The table below lists the maximum atomic spin moment, density and lattice parameter c of 7 crystals with the hcp structure, calculated with PBEsol in VASP 6.6.1.

```
crystal  max. spin moment of an atom (μB)  density (g/cm³)   c (Å)
Sm                                    5.7              7.2  5.9192
Tm                                    1.2              9.1  5.7600
Gd                                    7.0              8.3  5.6998
Dy                                    4.6              8.9  5.6609
Tb                                    5.8              9.1  5.5764
Pr                                    1.8             10.2  5.4616
Co                                    1.6              9.5  3.9606
```

Of the crystals listed, Pr has the highest density, at 10.2 g/cm³, while Sm has the lowest, at 7.2 g/cm³. As a rule, though not without exceptions, a higher density goes together with a smaller lattice parameter c in this table. This does not hold for Tm and Dy. Although the density of Tm is higher (9.1 g/cm³ compared with 8.9 g/cm³), its lattice parameter c is larger (5.7600 Å compared with 5.6609 Å).